Substitution energy and change in volume per atom of sodium-doped crystals

Below are the substitution energy and change in volume per atom for 8 sodium-doped crystals, calculated with PET-OMat-S as implemented in UPET.

```
crystal  crystal structure                      defect  substitution energy (eV)  change in volume (%)
Li3PO4              Pmn2_1  Na-doped, cell of 32 atoms                     0.727                 2.895
SrMgF4              Cmc2_1  Na-doped, cell of 24 atoms                     5.706                 2.890
Ge                 diamond  Na-doped, cell of 32 atoms                     2.393                 2.589
TiN              rock salt  Na-doped, cell of 54 atoms                     3.119                 0.309
HfC              rock salt  Na-doped, cell of 32 atoms                     6.902                 0.723
Zr2V3Fe               R-3m  Na-doped, cell of 24 atoms                     3.586                 0.199
HfW2           cubic Laves  Na-doped, cell of 24 atoms                     4.416                 0.385
SrAl4               I4/mmm  Na-doped, cell of 25 atoms                     1.468                -0.737
```

In this table the substitution energy and the change in volume per atom show no clear relation to each other. Looking at the substitution energy, the extremes are Na-doped HfC at 6.902 eV and Na-doped Li3PO4 at 0.727 eV.

These are neutral defects, and the energies assume that atoms are exchanged with the pure elements.